In this example, the unnamed code and PBE were used to calculate the mean nearest-neighbour distance and density of states at the Fermi level for 15 crystals that contain cadmium, and the results are collected in the table below.

| crystal | structure | mean nearest-neighbour distance (Å) | DOS at the Fermi level (states/eV per atom) |
|---|---|---|---|
| CdCu3O4 | Pm | 1.967 | 0.66 |
| ZnCdNi2O4 | Cm | 1.994 | 0.20 |
| ZnCdCu2O4 | Cm | 1.995 | 0.74 |
| CdCuSn2O6 | R3 | 2.094 | 0.36 |
| YCd4PO4 | P4/mmm | 2.344 | 0.02 |
| Cd4Ni3 | C2/m | 2.547 | 0.63 |
| Cd4Co3 | C2/m | 2.565 | 0.58 |
| ZnCdSn2PbS5 | I4mm | 2.590 | 0.02 |
| Cd4Pt3 | C2/m | 2.748 | 0.42 |
| Cd4Pd3 | C2/m | 2.755 | 0.36 |
| Ta2CdMo | Heusler | 2.857 | 0.26 |
| CdAuPb8 | C222 | 3.016 | 0.45 |
| CdTe | rock salt | 3.063 | 0.52 |
| CdTe | NiAs type | 3.075 | 0.24 |
| MgCd3 | P6_3/mmc | 3.134 | 0.32 |

No steady trend appears in Cd4Ni3 0.63 states/eV per atom, Cd4Pd3 0.36 states/eV per atom, Cd4Pt3 0.42 states/eV per atom. Going down the group for the one element that changes, the density of states at the Fermi level goes up at some steps and down at others. A first guess might be that density of states at the Fermi level and mean nearest-neighbour distance go together, but in this table they show no clear relation. If we average separately, the 3 crystals that contain copper reach a mean density of states at the Fermi level of 0.59 states/eV per atom, and the rest reach 0.34 states/eV per atom.